For 8 crystals that contain oxygen, the table gives the mean nearest-neighbour distance, formation energy and band gap as calculated with HSE06 in VASP. The mean atomic mass is not computed but derived from the chemical formula.

| crystal | structure | mean nearest-neighbour distance (Å) | mean atomic mass (u) | formation energy (eV/atom) | band gap (eV) |
|---|---|---|---|---|---|
| KNO3 | R3m | 1.5652 | 20 | -1.0022 | 5.12 |
| Ba2ScTaO6 | Fm-3m | 2.1896 | 60 | -3.3637 | 4.67 |
| SrCaTi2O6 | I-42m | 2.0628 | 32 | -3.3056 | 3.66 |
| SrTiO3 | R-3c | 2.0978 | 37 | -3.3219 | 3.37 |
| Cd4SiGeO8 | P2/m | 1.9743 | 48 | -1.5361 | 2.43 |
| AlAgO2 | I-42d | 1.9234 | 42 | -2.0253 | 2.32 |
| CeSnO4 | P4/mmm | 2.2452 | 54 | -2.4678 | 2.08 |
| RuPb2BiO6 | Fm-3m | 2.1694 | 82 | -0.9304 | 0.78 |

As a tendency, a larger mean nearest-neighbour distance is found together with a higher mean atomic mass. Against this tendency, Cd4SiGeO8 has a higher mean atomic mass than SrTiO3 (48 u and 37 u) and still a smaller mean nearest-neighbour distance (1.9743 Å and 2.0978 Å). Among these crystals, CeSnO4 has the largest mean nearest-neighbour distance, at 2.2452 Å, and KNO3 the smallest mean nearest-neighbour distance, at 1.5652 Å.